The table gives calculated gap between filled and empty levels, change in volume per atom and distance to the site's neighbours for 9 point defects in crystals that contain tantalum. The calculations were done in the unnamed code at the HSE06 level.

```
crystal	crystal structure	defect	gap between filled and empty levels (eV)	change in volume (%)	mean distance to neighbours (Å)
LiTaO3	R3c	Ag-doped, cell of 70 atoms	2.48	-0.4	1.99
LaTaO4	Cmc2_1	6.25% Se	3.53	5.3	2.55
Ta2O5	Pmmn	25% Sb	3.13	-0.7	1.97
Ta3N5	Cmcm	Ru-doped, cell of 48 atoms	1.44	-0.4	2.05
TaAs	I4_1md	Si-doped, cell of 36 atoms	0.00	-0.1	2.59
Ba5Ta4O15	P-3m1	Br-doped, cell of 24 atoms	0.00	7.7	2.57
Li7TaO6	R3	Se-doped, cell of 56 atoms	4.73	4.4	2.38
Ta3S5	P1	5% Cl	0.00	0.2	2.53
TaBiO4	P-1	Se-doped, cell of 24 atoms	3.12	5.9	2.57
```

Crystals with a larger change in volume per atom mostly also have a larger distance to the site's neighbours. One case that goes against this is LaTaO4 with 6.25% Se compared with Si-doped TaAs. With a change in volume per atom of 5.3 % against -0.1 %, LaTaO4 with 6.25% Se has the larger change in volume per atom, but its distance to the site's neighbours of 2.55 Å is smaller than the 2.59 Å of Si-doped TaAs.